Listed below are 10 crystals of three elements together with their birefringence and transverse speed of sound, as calculated with PBEsol in VASP. Only the mean atomic mass is not a calculated quantity here. It is determined by the chemical formula.

| crystal | structure | mean atomic mass (u) | birefringence, extraordinary less ordinary index | transverse speed of sound (km/s) |
|---|---|---|---|---|
| Rb3LiI4 | Pm-3m | 96 | 0.00 | 1.27 |
| ZnBeS2 | P6_3mc | 35 | 0.06 | 3.61 |
| Mg3SeO6 | R-3 | 25 | -0.03 | 4.55 |
| CaZn3O4 | Pm-3m | 38 | 0.00 | 3.68 |
| Mg5Te4Se | I-4 | 71 | 0.00 | 1.82 |
| SrCa3F8 | Pm-3m | 30 | 0.00 | 3.32 |
| KBrO3 | R3m | 33 | -0.14 | 2.09 |
| AlB3P4 | P-43m | 23 | 0.00 | 6.05 |
| SrCa3Te4 | Pm-3m | 90 | 0.00 | 2.30 |
| Mg2SeS | P4/mmm | 40 | -0.01 | 3.73 |

Of the crystals in the table, AlB3P4 has the highest transverse speed of sound, at 6.05 km/s, and Rb3LiI4 the lowest, at 1.27 km/s. Crystals with a higher mean atomic mass mostly show a lower transverse speed of sound, even if a few do not follow this pattern. The tendency breaks down for Mg2SeS and SrCa3F8: Mg2SeS has the higher mean atomic mass of the two (40 u against 30 u), yet its transverse speed of sound (3.73 km/s) is higher than that of SrCa3F8 (3.32 km/s). Likewise, CaZn3O4 and KBrO3 do not follow the general pattern: the mean atomic mass is higher for CaZn3O4 (38 u) than for KBrO3 (33 u), while the transverse speed of sound is higher for CaZn3O4 (3.68 km/s) than for KBrO3 (2.09 km/s).